This entry gives mean nearest-neighbour distance and minimum direct gap for 14 films with (100) faces. The values come from PBE calculations in VASP 6.6.1.

| crystal | crystal structure | film | mean nearest-neighbour distance (Å) | minimum direct gap (eV) |
|---|---|---|---|---|
| SiO2(100) | I4_1/amd | 7.1 Å | 1.71 | 4.5 |
| HfO2(100) | P4_2/mnm | 12.1 Å | 2.03 | 4.0 |
| Cs2SeC2SN2(100) | – | 8 Å, Se at the surface | 1.83 | 3.8 |
| MgTa2O6(100) | P4_2/mnm | 4.8 Å | 1.89 | 3.4 |
| Sr2TiSnO6(100) | P4/mbm | 8.5 Å | 2.05 | 2.2 |
| AlGaWO6(100) | P-42_1m | 6.9 Å | 1.84 | 2.0 |
| Mg2Zn3O5(100) | C2/m | 3.4 Å | 2.00 | 1.9 |
| GaIn2P3(100) | I-4m2 | 4.1 Å | 2.42 | 1.5 |
| ZnCd2Te3(100) | I-4m2 | 6.9 Å | 2.74 | 1.5 |
| Mg4ZnS5(100) | C2/m | 15.9 Å | 2.46 | 1.3 |
| Na2Ag2TeO(100) | Cmm2 | 12.2 Å | 2.23 | 1.2 |
| Ga2InN3(100) | Cmc2_1 | 5.0 Å | 1.92 | 1.1 |
| In3Sb2As(100) | I-4m2 | 4.6 Å | 2.74 | 0.9 |
| In3SbAs2(100) | Imm2 | 6.7 Å | 2.71 | 0.8 |

There is a tendency here. Crystals with a larger mean nearest-neighbour distance usually have a smaller minimum direct gap. HfO2(100) goes against this: its mean nearest-neighbour distance is larger than that of AlGaWO6(100) (2.03 Å against 1.84 Å), yet its minimum direct gap is larger (4.0 eV against 2.0 eV). A further case runs against the trend. GaIn2P3(100) has a larger mean nearest-neighbour distance than Ga2InN3(100) (2.42 Å and 1.92 Å). Even so, the minimum direct gap of GaIn2P3(100) is larger than that of Ga2InN3(100) (1.5 eV and 1.1 eV). MgTa2O6(100) and Ga2InN3(100) have nearly the same mean nearest-neighbour distance, 1.89 Å and 1.92 Å. Their minimum direct gap differs clearly: 3.4 eV for MgTa2O6(100), 1.1 eV for Ga2InN3(100).